For 17 crystals that contain selenium, the density, formation energy and volume per atom were calculated with SevenNet-0 using SevenNet, and the results are collected in the following table.

```
crystal,structure,density (g/cm³),formation energy (eV/atom),volume per atom (Å³)
Mg2HgTe2Se,P3m1,4.9,-0.7190,32.7
SnPb3Te2Se2,Pm,7.3,-0.4617,32.6
Al2CdTe2Se2,C2,4.6,-0.6718,29.7
ScAuSe2,R-3m,6.0,-1.0946,27.5
CuAgHgSnSe4,Ama2,6.1,-0.2377,27.3
Ge2Sb2Se2S3,Cm,4.5,-0.2134,26.6
MgZnSnSe4,C2/m,4.9,-0.5782,25.3
MnPbSe2,I4_1/amd,7.0,-0.4654,24.7
YAlSe3,Imma,4.9,-1.1807,24.0
MgGeSe3,R-3,4.8,-0.5067,23.2
ZrTiSe4,P-4m2,5.5,-1.0372,22.8
HfTiSe4,P2_1/m,6.8,-1.1280,22.1
Zn6SeS5,P3m1,4.2,-0.7903,20.8
MnCuSe2,R-3m,6.3,-0.2067,18.3
ScBiSeO2,Cmcm,7.1,-1.9638,17.2
Co4Se7S,R3,6.9,-0.2816,16.4
Fe4Se3S3,R32,6.0,-0.3408,15.4
```

The values of volume per atom span the interval between Fe4Se3S3, at 15.4 Å³, and Mg2HgTe2Se, at 32.7 Å³. For the crystals listed, the volume per atom and the density appear to vary independently of each other. For any crystal, density is the ratio of the mean atomic mass to the volume per atom. Expressed in u and Å³, this ratio becomes a density in g/cm³ when multiplied by 1.6605. A similar volume per atom does not guarantee a similar density. For Mg2HgTe2Se the two values are 32.7 Å³ and 4.9 g/cm³, and for SnPb3Te2Se2 they are 32.6 Å³ and 7.3 g/cm³.